# Computed volume per atom and Young's modulus of crystals that contain aluminium

UPET was used to compute the volume per atom and Young's modulus of 9 crystals that contain aluminium with PET-OMat-S. The table collects the results.

```
crystal       structure  volume per atom (Å³)  Young's modulus (GPa)
BaSrAl2Pt2         Pmm2                26.440                  31.69
Al4SbAsP2          Pmm2                23.607                  97.32
Sr2Al5Ga3            P2                21.988                  60.93
AlGa2InAs2N2       P3m1                18.267                  80.29
Al8CoCuRu2       P4/mmm                16.427                 172.90
Al2CoRh            C2/m                13.355                 165.76
Ti3Al2Mo3C4        P3m1                12.516                 284.49
Al3Fe2Ni          P-3m1                11.766                 274.26
AlFe2SbO6            R3                10.724                 206.48
```

BaSrAl2Pt2 has the largest volume per atom in the table, at 26.440 Å³. AlFe2SbO6 has the smallest, at 10.724 Å³. As a rule, the volume per atom goes down as the Young's modulus goes up. It is a tendency, not a law. Ti3Al2Mo3C4 and AlFe2SbO6 go against the trend. The Young's modulus is 284.49 GPa for Ti3Al2Mo3C4 and 206.48 GPa for AlFe2SbO6. But the volume per atom is 12.516 Å³ for Ti3Al2Mo3C4 and 10.724 Å³ for AlFe2SbO6, so it is larger for Ti3Al2Mo3C4.

These are calculated results. They do not show whether all of the crystals can be made, and some of them exist only on paper.